Calculations with HSE06 in VASP gave the band gap, electron affinity and ionisation energy of 7 films that contain oxygen, which are collected in this table. The calculations used structures previously relaxed with PBE.

```
crystal         crystal structure    film  band gap (eV)  electron affinity (eV)  ionisation energy (eV)
SiO2(110)                  rutile  15.0 Å          5.556                     3.7                     9.2
MgZnO2(11-20)                P3m1   4.9 Å          3.756                     3.0                     6.8
GeO2(0001)                 P3_121   5.8 Å          3.476                     5.9                     9.4
LaCuSO(11-20)               P-6m2   4.0 Å          3.236                     1.5                     4.7
MgCd2O3(11-20)               P3m1   3.5 Å          3.067                     3.4                     6.5
Cs2O(11-20)                  R-3m   8.5 Å          1.374                     1.2                     2.6
CdO(110)              zinc blende  14.6 Å          1.352                     5.2                     6.5
```

In most cases, a higher ionisation energy went with a larger electron affinity. The tendency did not hold for MgZnO2(11-20) and CdO(110). MgZnO2(11-20) had an ionisation energy of 6.8 eV and an electron affinity of 3.0 eV, while CdO(110) had 6.5 eV and 5.2 eV, so the higher ionisation energy came with the smaller electron affinity. The highest ionisation energy in the table, 9.4 eV, was found for GeO2(0001). The lowest, 2.6 eV, was found for Cs2O(11-20).